The table below lists the density, volume per atom and effective electron mass of 10 crystals that contain niobium, all of which I calculated with r2SCAN in GPAW.

| crystal | density (g/cm³) | volume per atom (Å³) | electron mass (mₑ) |
|---|---|---|---|
| KNbSe3 (R3m) | 4.441 | 27.59 | 0.431 |
| ScNbO4 (P2/c) | 4.825 | 11.58 | 1.740 |
| Rb2NbSbO6 (Fm-3m) | 6.167 | 12.97 | 0.339 |
| Rb2NbBiO6 (Fm-3m) | 6.788 | 13.91 | 0.250 |
| LaNbS4 (C2/c) | 4.216 | 23.63 | 0.529 |
| TaNb2VO10 (Pm) | 5.089 | 13.46 | 1.960 |
| TaNb2SbO10 (Pm) | 5.603 | 13.73 | 0.741 |
| Li3NbS4 (P-43m) | 1.794 | 28.00 | 1.894 |
| KBaTiNbO6 (F-43m) | 5.373 | 12.77 | 0.521 |
| NbFeP (half-Heusler) | 7.035 | 14.14 | 0.293 |

No crystal here exceeds the effective electron mass of TaNb2VO10, which is 1.960 mₑ, and none falls below that of Rb2NbBiO6, which is 0.250 mₑ. Where one crystal has a larger effective electron mass than another, its density is usually lower. TaNb2VO10 has a larger effective electron mass than LaNbS4 (1.960 mₑ against 0.529 mₑ), yet its density is higher: 5.089 g/cm³ against 4.216 g/cm³.